**Mean nearest-neighbour distance, Drude plasma energy, c-axis product of resistivity and mean free path and density of crystals that contain aluminium**

For 9 crystals that contain aluminium, mean nearest-neighbour distance, Drude plasma energy, c-axis product of resistivity and mean free path and density were computed at the PBEsol level with the unnamed code, as listed below.

\begin{tabular}{lrrrr}
\hline
crystal & mean nearest-neighbour distance (Å) & Drude plasma energy (eV) & c-axis product of resistivity and mean free path (×10⁻¹⁶ Ω m²) & density (g/cm³) \\
\hline
AlAu5 (P-62m) & 2.82 & 7.4 & 8.07 & 16.84 \\
AlRu (WC type) & 2.55 & 7.2 & 4.71 & 7.75 \\
Al3Ni2Ag (P4/mmm) & 2.52 & 7.0 & 9.33 & 6.47 \\
NbAlC (P4/nmm) & 2.07 & 5.8 & 15.67 & 5.58 \\
Ta2AlRu (I4/mmm) & 2.72 & 5.6 & 8.87 & 12.91 \\
Ti2AlCu (I4/mmm) & 2.73 & 5.1 & 10.96 & 5.27 \\
Al3NiRu2 (P-3m1) & 2.52 & 5.0 & 17.21 & 7.47 \\
TiAl (P-6m2) & 2.79 & 4.3 & 12.50 & 3.79 \\
TiAl3Ni2 (P-3m1) & 2.49 & 4.3 & 8.88 & 5.12 \\
\hline
\end{tabular}

Mean Drude plasma energy: 4.6 eV for the 3 entries that contain titanium, 6.3 eV for the rest. Where the Drude plasma energy is higher, the density is usually higher too. Counterexample: Al3Ni2Ag, Drude plasma energy 7.0 eV, density 6.47 g/cm³, against Ta2AlRu, Drude plasma energy 5.6 eV, density 12.91 g/cm³. The Drude plasma energy is higher for Al3Ni2Ag, the density lower.